Crystals that contain cobalt: degree of spin polarisation near the Fermi level, maximum atomic spin moment and formation energy

For 19 crystals that contain cobalt, the degree of spin polarisation near the Fermi level, maximum atomic spin moment and formation energy below were calculated with PBEsol in VASP.

```
crystal     structure  degree of spin polarisation (%)  max. spin moment of an atom (μB)  formation energy (eV/atom)
GdMgCo4         F-43m                               68                             6.670                     -0.1009
BaY2CoO5         Immm                               44                             1.935                     -2.8513
In2CoAu4Sn       Pmm2                               58                             1.797                      0.0349
Co4Ag              C2                               68                             1.683                      0.2635
Co2Cu          I4/mmm                               78                             1.658                      0.8159
CoNi2Cu2         R-3m                               64                             1.646                      0.0136
Co3Ni          I4/mmm                               71                             1.640                      0.0062
Co3Cu            Pmmm                               72                             1.615                      0.1062
BaCo3O4          Cmmm                               79                             1.395                     -1.2596
YCoNi4           Cmmm                               56                             1.373                     -0.2685
VCo4Ru5        P4/mmm                               38                             1.364                      0.2032
CoCu5            C2/m                               59                             1.284                      0.1118
AlCoCuRu         P4mm                               38                             1.028                     -0.0756
ScMnCo           Imma                                7                             0.923                     -0.2796
Co2NiRu3        P-3m1                                3                             0.919                      0.2758
Al2CoCu2          R3m                               37                             0.911                     -0.0488
Al2CoNi3         P4mm                               35                             0.533                     -0.3815
Ga2FeCo        P4/mmm                               51                             0.487                     -0.2509
Hf2CoNiSi2        R3m                               15                             0.264                     -0.7345
```

Of these, BaCo3O4 has the highest degree of spin polarisation near the Fermi level (79 %) and Co2NiRu3 the lowest degree of spin polarisation near the Fermi level (3 %). As a tendency, the degree of spin polarisation near the Fermi level is higher where the maximum atomic spin moment is larger. Compare BaY2CoO5 and BaCo3O4: BaY2CoO5 has the larger maximum atomic spin moment (1.935 μB, 1.395 μB), but the lower degree of spin polarisation near the Fermi level (44 %, 79 %). Compare In2CoAu4Sn with Co3Cu as well. The maximum atomic spin moment of In2CoAu4Sn is larger (1.797 μB versus 1.615 μB), while its degree of spin polarisation near the Fermi level is lower (58 % versus 72 %), which is another exception. Co2NiRu3 and Al2CoCu2 nearly match in maximum atomic spin moment (0.919 μB, 0.911 μB). In degree of spin polarisation near the Fermi level they clearly do not (3 %, 37 %). These results say nothing about whether each crystal can be made. Some exist only on paper.